### Point defects in crystals that contain iron: distance to the site's neighbours and change in volume per atom

For 8 point defects in crystals that contain iron, the table gives the distance to the site's neighbours and change in volume per atom as calculated in UPET at the PET-OMat-S level.

| crystal | crystal structure | defect | mean distance to neighbours (Å) | change in volume (%) |
|---|---|---|---|---|
| Fe2TeO6 | P4_2/mnm | 4.17% N | 2.034 | 0.4 |
| BiFeO3 | R3c | Cr-doped, cell of 30 atoms | 2.043 | -0.7 |
| AlFeBi2O6 | R3 | Zn-doped, cell of 40 atoms | 2.142 | 0.6 |
| FeCoB2 | Pmn2_1 | 12.5% Al | 2.240 | 0.7 |
| Cr3Fe3Ir2 | P-6m2 | Ni-doped, cell of 24 atoms | 2.562 | 0.1 |
| FeTeS | Pmn2_1 | 12.5% Bi | 2.604 | 0.8 |
| Fe3Re | P6_3/mmc | 16.7% Cd | 2.624 | 2.4 |
| TaFe2 | P6_3/mmc | Sn-doped, cell of 36 atoms | 2.870 | 1.2 |

Fe3Re with 16.7% Cd has the largest change in volume per atom in the table, 2.4 %, and Cr-doped BiFeO3 has the smallest change in volume per atom, -0.7 %. Crystals with a larger distance to the site's neighbours mostly have a larger change in volume per atom as well. Ni-doped Cr3Fe3Ir2 and Zn-doped AlFeBi2O6 go against this tendency. Ni-doped Cr3Fe3Ir2 has the larger distance to the site's neighbours (2.562 Å against 2.142 Å), yet its change in volume per atom is smaller: 0.1 % against 0.6 %.